We calculated the ionisation energy and electron affinity of 7 films that contain nitrogen with LDA as implemented in Quantum ESPRESSO 7.5, and the values are collected in the table. All crystal structures had been relaxed with PBEsol before these calculations.

```json
[
  {"crystal": "NbNO(001)", "crystal structure": "P2_1/c", "film": "5.1 Å", "ionisation energy (eV)": 7.14, "electron affinity (eV)": 5.51},
  {"crystal": "ScAlN2(110)", "crystal structure": "P4/mmm", "film": "4.3 Å", "ionisation energy (eV)": 3.81, "electron affinity (eV)": 2.74},
  {"crystal": "Ga3As2N(10-10)", "crystal structure": "–", "film": "10 Å, N at the surface", "ionisation energy (eV)": 5.07, "electron affinity (eV)": 5.00},
  {"crystal": "BN(11-20)", "crystal structure": "wurtzite", "film": "3.8 Å", "ionisation energy (eV)": 6.51, "electron affinity (eV)": 4.43},
  {"crystal": "Ge3N4(0001)", "crystal structure": "P6_3/m", "film": "7.7 Å", "ionisation energy (eV)": 6.25, "electron affinity (eV)": 5.43},
  {"crystal": "AlGa2N3(010)", "crystal structure": "Immm", "film": "8.3 Å", "ionisation energy (eV)": 4.87, "electron affinity (eV)": 4.03},
  {"crystal": "In2AsN(110)", "crystal structure": "–", "film": "9 Å, N at the surface", "ionisation energy (eV)": 5.09, "electron affinity (eV)": 4.96}
]
```

- When the crystals were compared pairwise, the one with the larger electron affinity usually also had the higher ionisation energy.
- The trend was broken by Ga3As2N(10-10) and BN(11-20): although the electron affinity was larger for Ga3As2N(10-10) (5.00 eV) than for BN(11-20) (4.43 eV), the ionisation energy of Ga3As2N(10-10) was lower, at 5.07 eV against 6.51 eV.
- The electron affinity was largest for NbNO(001) (5.51 eV) and smallest for ScAlN2(110) (2.74 eV).